Calculated change in volume per atom and substitution energy of carbon-doped crystals

Listed below are the change in volume per atom and substitution energy of 6 carbon-doped crystals, as calculated with PBE in Quantum ESPRESSO 7.5.

| crystal | crystal structure | defect | change in volume (%) | substitution energy (eV) |
|---|---|---|---|---|
| Sr2BrN | R-3m | C-doped, cell of 28 atoms | 1.5 | 3.48 |
| Hf3Ge3N8 | R3 | C-doped, cell of 28 atoms | 1.3 | 1.77 |
| YScAlN3 | P3m1 | C-doped, cell of 24 atoms | 1.1 | 3.46 |
| GaN | zinc blende | C-doped, cell of 32 atoms | 0.7 | 3.31 |
| Hf3Si3N8 | R3 | C-doped, cell of 28 atoms | -0.1 | 3.07 |
| YB2 | P6/mmm | C-doped, −1% biaxial strain in the (0001) plane, cell of 24 atoms | -0.2 | 0.50 |

Across the table, a larger change in volume per atom is mostly found in crystals whose substitution energy is higher. For C-doped GaN and C-doped Hf3Ge3N8 the tendency is reversed: substitution energy 3.31 eV against 1.77 eV, change in volume per atom 0.7 % against 1.3 %, so C-doped GaN has the higher substitution energy but the smaller change in volume per atom. Of all entries, C-doped Sr2BrN has the highest substitution energy (3.48 eV) and C-doped YB2 the lowest (0.50 eV). Each defect is neutral, with its energy given for atoms exchanged with the pure elements.